What follows is a table of 8 crystals that contain tantalum with their Poisson's ratio, longitudinal speed of sound and volume per atom, each value calculated with PET-OMat-S in UPET 0.3.1.

| crystal | Poisson's ratio | longitudinal speed of sound (km/s) | volume per atom (Å³) |
|---|---|---|---|
| TaNbMo2 (Pmmm) | 0.3749 | 5.08 | 16.9 |
| TaPt2Mo5 (P-4m2) | 0.3578 | 4.99 | 16.0 |
| Zr2TaCo2Si3 (Cmc2_1) | 0.2541 | 6.25 | 15.0 |
| Ta2GaC (R3m) | 0.2642 | 5.11 | 14.4 |
| Ti2Ta2Si3Ge (Pmm2) | 0.3211 | 5.21 | 15.9 |
| Ta5MoN6 (P-6m2) | 0.2511 | 6.67 | 10.8 |
| HfTaSi2 (P4/mmm) | 0.3451 | 4.56 | 18.0 |
| ScTaGa2 (Pmn2_1) | 0.2813 | 4.79 | 18.1 |

The Poisson's ratio tends to move opposite to the longitudinal speed of sound, in the sense that crystals whose longitudinal speed of sound is higher mostly have a lower Poisson's ratio. An example that does not follow the pattern is TaNbMo2, whose longitudinal speed of sound of 5.08 km/s exceeds the 4.56 km/s of HfTaSi2, while the Poisson's ratio of TaNbMo2 (0.3749) is higher than that of HfTaSi2 (0.3451). The highest Poisson's ratio belongs to TaNbMo2 and the lowest Poisson's ratio belongs to Ta5MoN6, with values of 0.3749 and 0.2511.